Here are the surface energy, ionisation energy, electron affinity and band gap for 10 films with (001) faces. All values were calculated with PBE, using Quantum ESPRESSO 7.5.

| crystal | crystal structure | film | surface energy (J/m²) | ionisation energy (eV) | electron affinity (eV) | band gap (eV) |
|---|---|---|---|---|---|---|
| BaWO4(001) | I4_1/a | 9.7 Å | 0.3 | 6.964 | 2.43 | 4.5 |
| HfSiO4(001) | I4_1/a | 5.3 Å | 0.9 | 7.369 | 2.99 | 4.4 |
| ZrGeO4(001) | I4_1/a | 10.7 Å | 0.8 | 7.495 | 3.84 | 3.7 |
| MgO(001) | rock salt | 17.0 Å | 0.9 | 5.231 | 1.62 | 3.6 |
| MgWO4(001) | P2/c | 10.0 Å | 1.0 | 7.710 | 4.13 | 3.6 |
| SrZrO3(001) | Pnma | 8.7 Å | 1.1 | 5.700 | 2.16 | 3.5 |
| LaLuO3(001) | Pnma | 5.8 Å | 1.1 | 5.244 | 2.21 | 3.0 |
| ZrO2(001) | P4_2/mnm | 8.2 Å | 1.8 | 5.185 | 2.20 | 3.0 |
| Ta3N5(001) | Cmcm | 15.5 Å | 1.6 | 4.788 | 3.53 | 1.3 |
| GeO2(001) | rutile | 4.4 Å | 2.1 | 6.917 | 6.43 | 0.5 |

The band gap ranges from 0.5 eV for GeO2(001) to 4.5 eV for BaWO4(001). Crystals with a higher surface energy mostly have a smaller band gap. This does not hold for HfSiO4(001) and ZrGeO4(001). Although HfSiO4(001) has a higher surface energy, 0.9 J/m² against 0.8 J/m², its band gap of 4.4 eV is larger than the 3.7 eV of ZrGeO4(001).